### Sheets that contain sulfur: ionisation energy, mean nearest-neighbour distance, electron affinity and minimum direct gap

Calculations with PBEsol, run in Quantum ESPRESSO 7.5, supplied the ionisation energy, mean nearest-neighbour distance, electron affinity and minimum direct gap of the 10 sheets that contain sulfur collected in the table below.

```
crystal   ionisation energy (eV)  mean nearest-neighbour distance (Å)  electron affinity (eV)  minimum direct gap (eV)
BiSBr                        6.7                                 2.82                    5.06                    1.872
Bi2S3                        6.4                                 2.77                    5.38                    1.410
Sc2Pb2S5                     6.2                                 2.68                    5.66                    1.377
Hf2Se3S                      5.6                                 2.59                    5.12                    0.553
Zr4Se3S5                     5.9                                 2.57                    5.30                    0.669
Zr3SeS5                      6.2                                 2.56                    5.31                    1.469
PtS2                         6.3                                 2.38                    4.57                    1.914
TaRhS4                       5.8                                 2.37                    5.46                    0.357
Cu2WS4                       5.7                                 2.25                    4.07                    2.001
ZnS                          6.1                                 2.22                    3.41                    2.640
```

The electron affinity and the minimum direct gap tend to pull in opposite directions: where the electron affinity is larger, the minimum direct gap is usually smaller. Bi2S3 and Hf2Se3S go against the tendency: Bi2S3 has the larger electron affinity of the two (5.38 eV against 5.12 eV), while its minimum direct gap is larger (1.410 eV against 0.553 eV). The largest electron affinity in the table belongs to Sc2Pb2S5, at 5.66 eV, while ZnS sits at the other end with 3.41 eV.